We report here the outward shift of the neighbours, defect formation energy and maximum shift of a host atom of 9 point defects in crystals that contain tungsten, as calculated at the PBE level in the unnamed code.

| crystal | crystal structure | defect | mean outward shift of neighbours (Å) | defect formation energy (eV) | max. shift of a host atom (Å) |
|---|---|---|---|---|---|
| TiW7 | P2/m | Ti-on-W antisite (site 2 of 4), cell of 32 atoms | 0.0 | 0.01 | 0.02 |
| TiCuW | P3m1 | W-on-Ti antisite, cell of 27 atoms | 0.0 | -0.05 | 0.05 |
| Ti3WC2 | Ima2 | Ti-on-W antisite, cell of 24 atoms | 0.0 | -0.85 | 0.05 |
| HfWN2 | P-6m2 | W-on-Hf antisite, cell of 36 atoms | 0.0 | 2.81 | 0.05 |
| WSe2 | – | W vacancy, sheet, cell of 35 atoms | 0.0 | 3.58 | 0.07 |
| W2MoSeS5 | – | S vacancy (site 3 of 5), sheet, cell of 26 atoms | 0.0 | 2.81 | 0.07 |
| NbWSeS3 | – | Nb vacancy, sheet, cell of 35 atoms | 0.1 | 6.55 | 0.12 |
| WSiC2 | P3m1 | Si-on-W antisite (site 2 of 3), cell of 48 atoms | -0.2 | -0.61 | 0.16 |
| WAs2 | C2/m | As vacancy (8-fold site), cell of 35 atoms | 0.0 | 1.90 | 0.17 |

Of the crystals considered, the As vacancy in WAs2 has the largest maximum shift of a host atom, at 0.17 Å, whereas the Ti-on-W antisite in TiW7, at 0.02 Å, has the smallest. Within this set, the defect formation energy does not vary with the maximum shift of a host atom in any systematic way. The energies given are for neutral defects, with the pure elements serving as the source and sink of atoms.